**Elastic constant C13, bulk modulus and elastic constant C33 for a set of crystals of two elements**

Below are 9 crystals of two elements. Their elastic constant C13, bulk modulus and elastic constant C33 come from SevenNet-0 calculations run in SevenNet 0.13.0. The mean atomic mass needs no calculation of the crystal. It is fixed by the chemical formula.

```
crystal,structure,C13 (GPa),bulk modulus (GPa),mean atomic mass (u),C33 (GPa)
NaBi,P4/mmm,10,22.7,116,34.5
SiGe3,P-4m2,44,58.6,61,90.2
SiO2,P3_221,14,34.5,20,96.8
Li2F,CdI2 type,23,39.5,11,98.4
Si7Sn,P-4m2,57,77.6,39,113.4
AlAu,R-3m,110,116.6,112,202.8
SnO2,rutile,129,167.8,50,339.7
Ta5C6,P6_3/mcm,192,255.7,89,370.2
MoP,WC type,222,233.7,63,441.0
```

Sorting by bulk modulus roughly sorts by elastic constant C13 as well, in the same direction. This does not hold for Ta5C6 against MoP. With 255.7 GPa its bulk modulus is higher than the 233.7 GPa of MoP, but its elastic constant C13 is lower: 192 GPa compared with 222 GPa. The highest elastic constant C13 in the set belongs to MoP at 222 GPa, the lowest to NaBi at 10 GPa.